This entry covers 13 crystals that contain copper. Their densities of states near the Fermi level were calculated with LDA, using FLEUR. PBEsol was used for the preceding structure relaxation. Unlike the other columns, the mean atomic mass follows directly from the formula.

```
crystal      structure  mean atomic mass (u)  DOS within 0.2 eV of the Fermi level (states/eV per atom)
Al4Ni3Cu        P4/mmm                 43.44                                                      0.301
CuAuO4            Amm2                 54.09                                                      0.599
AlGaCu6           Pmm2                 59.75                                                      0.314
TlCuO2        P6_3/mmc                 74.98                                                      0.665
LaCu5           P6/mmm                 76.11                                                      0.658
Cu3Sn             Pmmn                 77.34                                                      0.268
InNiCu            P3m1                 79.02                                                      0.509
Cu6RhIr          P-6m2                 84.55                                                      0.903
NiCu2Ag3Sn2       Amm2                 93.35                                                      0.410
Cu3Ag3Sn2         Pmm2                 93.96                                                      0.265
Ti3Ta2CuRu4       P4mm                 97.33                                                      0.477
CuAgPdSb          P3m1                 99.90                                                      0.406
Zr2CuSb3         P-4m2                101.88                                                      0.584
```

The density of states near the Fermi level is highest for Cu6RhIr, with 0.903 states/eV per atom. It is lowest for Cu3Ag3Sn2, with 0.265 states/eV per atom. In this set, the density of states near the Fermi level does not follow the mean atomic mass in any clear way. The mean atomic mass hardly separates LaCu5 (76.11 u) from Cu3Sn (77.34 u). The density of states near the Fermi level does, with 0.658 states/eV per atom against 0.268 states/eV per atom.